**The substitution energy and distance to the site's neighbours of phosphorus-doped crystals**

Below are calculated values for 10 phosphorus-doped crystals. The table gives the substitution energy and distance to the site's neighbours, computed with r2SCAN in the unnamed plane-wave code.

\begin{tabular}{lrrrr}
\hline
crystal & crystal structure & defect & substitution energy (eV) & mean distance to neighbours (Å) \\
\hline
Zr3Hf2S10 & – & P-doped, sheet, cell of 30 atoms & 3.122 & 2.5784 \\
BaBiO3 & R-3 & P-doped, cell of 30 atoms & 5.051 & 2.5625 \\
Ta2PdSe3S3 & – & P-doped, sheet, cell of 27 atoms & 1.336 & 2.4841 \\
Bi4Te3S3 & – & P-doped, sheet, cell of 20 atoms & 1.947 & 2.7286 \\
GeSn & P-3m1 & P-doped, cell of 36 atoms & 0.574 & 2.5615 \\
GaAs & zinc blende & P-doped, cell of 32 atoms & 2.898 & 2.5272 \\
Cu4O3 & I4\_1/amd & P-doped, cell of 28 atoms & 3.394 & 2.1101 \\
MgZnSe2 & R-3m & P-doped, cell of 52 atoms & 2.347 & 2.5719 \\
HfCu2Se3 & C2/m & P-doped, cell of 24 atoms & 0.983 & 2.5321 \\
HfTiSe2S2 & – & P-doped, sheet, cell of 36 atoms & 2.642 & 2.4901 \\
\hline
\end{tabular}

The substitution energy ranges from 0.574 eV for P-doped GeSn to 5.051 eV for P-doped BaBiO3. Across these crystals, the distance to the site's neighbours says little about the substitution energy. With almost equal distances to the site's neighbours (2.5625 Å and 2.5615 Å), P-doped BaBiO3 and P-doped GeSn still differ clearly in substitution energy: 5.051 eV against 0.574 eV.

The defects carry no charge. Their energies refer to the pure elements as the source and sink of atoms.